# Values of minimum direct gap and electron affinity in a set of films that contain aluminium

Below are optB88-vdW values of minimum direct gap and electron affinity for 9 films that contain aluminium, all calculated with SIESTA. Before the property calculations, each structure was relaxed with PBE.

```
crystal,crystal structure,film,minimum direct gap (eV),electron affinity (eV)
AlGa2As2N(010),Imm2,7.7 Å,0.21,4.34
Al2GaP3(010),Cc,5.8 Å,0.48,5.08
AlGa2As3(010),Imm2,6.1 Å,0.86,4.89
Al5Sb2P3(11-20),R3m,8.2 Å,1.26,4.18
AlCuO2(11-20),P6_3/mmc,7.2 Å,1.61,3.49
AlGa2SbAs2(11-20),P3m1,4.2 Å,1.65,3.66
Al2Ga3P5(11-20),R3m,7.8 Å,1.68,4.23
AlGaInP3(010),Imm2,4.0 Å,1.72,3.85
ScAlGaN3(010),Imm2,4.4 Å,2.02,2.65
```

Crystals with a larger electron affinity tend to have a smaller minimum direct gap. Al2Ga3P5(11-20) runs against this trend: its electron affinity is larger than that of AlCuO2(11-20) (4.23 eV against 3.49 eV), yet its minimum direct gap is larger (1.68 eV against 1.61 eV). Values of minimum direct gap range from 0.21 eV for AlGa2As2N(010) to 2.02 eV for ScAlGaN3(010).